This table holds the transverse speed of sound and shear modulus that I calculated for 15 crystals that contain germanium. The calculations were done with PBEsol in GPAW.

| crystal | structure | transverse speed of sound (km/s) | shear modulus (GPa) |
|---|---|---|---|
| Ag2GeTe3 | Cmc2_1 | 1.5 | 14.79 |
| CsNaGeH6 | F-43m | 2.0 | 11.26 |
| GeSn2Te2Se | P3m1 | 2.1 | 28.69 |
| Ge2SnTe3 | P3m1 | 2.2 | 31.22 |
| Ge2TeSe | Pm | 2.3 | 31.49 |
| Ge4Te3Se | Pm | 2.3 | 32.63 |
| GeSn | wurtzite | 2.4 | 32.19 |
| BeCdGe2As4 | I-4 | 2.7 | 38.43 |
| TiVGe2 | Pmmm | 3.0 | 61.64 |
| Si3GeSn2 | Imm2 | 3.0 | 40.64 |
| Ge3Se2S | P-3m1 | 3.0 | 50.77 |
| Si3Ge3SnC | Cm | 3.5 | 58.09 |
| SiGe | Pmm2 | 3.8 | 55.55 |
| GeO2 | C2/m | 3.9 | 89.12 |
| Si3Ge2C | Cmc2_1 | 4.4 | 76.79 |

The largest value of shear modulus in this set, 89.12 GPa, is that of GeO2. The smallest, 11.26 GPa, is that of CsNaGeH6. In most cases I see a higher transverse speed of sound go along with a higher shear modulus.

This does not hold for TiVGe2 and SiGe. Although TiVGe2 has the higher shear modulus (61.64 GPa against 55.55 GPa), its transverse speed of sound of 3.0 km/s is lower than that of SiGe, 3.8 km/s. Among the entries, 5 crystals contain tellurium. Their mean shear modulus comes to 27.76 GPa, while the remaining crystals give 51.45 GPa.